For 18 crystals of two elements, the mean nearest-neighbour distance and density below were calculated with r2SCAN-L in VASP. The mean atomic mass follows directly from the formula and is not a calculated value.

\begin{tabular}{lrrrr}
\hline
crystal & structure & mean nearest-neighbour distance (Å) & density (g/cm³) & mean atomic mass (u) \\
\hline
SnC7 & P-43m & 1.72 & 5.2 & 25.3 \\
CuO & rock salt & 2.11 & 7.1 & 39.8 \\
SiS2 & P3\_221 & 2.14 & 2.4 & 30.7 \\
SnC & zinc blende & 2.19 & 6.7 & 65.4 \\
MoP2 & Cmc2\_1 & 2.27 & 5.9 & 52.6 \\
Al3Cu2 & P-3m1 & 2.45 & 4.7 & 41.6 \\
ZrSi2 & Cmcm & 2.57 & 4.9 & 49.1 \\
V7Cu & Im-3m & 2.57 & 6.6 & 52.5 \\
Ti3Ir & Pm-3n & 2.58 & 8.9 & 84.0 \\
NbAs & I4\_1md & 2.63 & 7.8 & 83.9 \\
VAl & Cmmm & 2.64 & 4.6 & 39.0 \\
Ta3Pt & Pm-3n & 2.67 & 17.6 & 184.5 \\
Al5W & R32 & 2.71 & 5.9 & 53.1 \\
NbRu & Cmmm & 2.72 & 10.1 & 97.0 \\
AuPd & CsCl type & 2.79 & 15.1 & 151.7 \\
AuPt3 & Cmmm & 2.83 & 20.0 & 195.6 \\
NbAg & CsCl type & 2.86 & 9.2 & 100.4 \\
Ga3In5 & Fmmm & 3.10 & 6.8 & 97.9 \\
\hline
\end{tabular}

Where the mean atomic mass is higher, the density tends to be higher as well. Al5W and CuO go against it. Although the mean atomic mass of Al5W (53.1 u) is higher than that of CuO (39.8 u), its density (5.9 g/cm³) is lower than the 7.1 g/cm³ of CuO. Compare the volumes per atom: 15.0 Å³ for Al5W, 9.4 Å³ for CuO. The extra room taken by each atom explains why Al5W is less dense despite its heavier atoms. The density ranges from 2.4 g/cm³ for SiS2 to 20.0 g/cm³ for AuPt3.